### Crystals that contain zirconium: calculated density, band gap and minimum optical phonon frequency

I ran PBEsol calculations in GPAW 26.7.0 for 8 crystals that contain zirconium, and the table below gives the density, band gap and minimum optical phonon frequency that came out of them.

```
crystal     structure  density (g/cm³)  band gap (eV)  min. optical phonon at Γ (cm⁻¹)
ZrBeSi       P6_3/mmc              5.0          0.000                              188
Zr2HfN3         P-3m1              9.6          0.000                              127
ZrSe2        P4_2/nmc              5.9          0.372                              -44
Ca2ZrHfO6      P4/mmm              5.4          3.400                             -171
ZrSnSe4           I-4              4.8          0.823                               37
Zr3HfN4        P4/mmm              9.0          0.000                              123
ZrTi2Si2       I4/mmm              5.0          0.000                              168
SrZrTiPbO6      F-43m              6.8          2.519                             -142
```

The band gap and the minimum optical phonon frequency broadly run against each other here, so that a larger band gap usually comes with a lower minimum optical phonon frequency. An example that does not follow the pattern is ZrSnSe4, whose band gap of 0.823 eV exceeds the 0.372 eV of ZrSe2, while the minimum optical phonon frequency of ZrSnSe4 (37 cm⁻¹) is higher than that of ZrSe2 (-44 cm⁻¹). In the phonon table, any negative frequency should be read as an imaginary one. Where one appears, the structure is not stable in this form.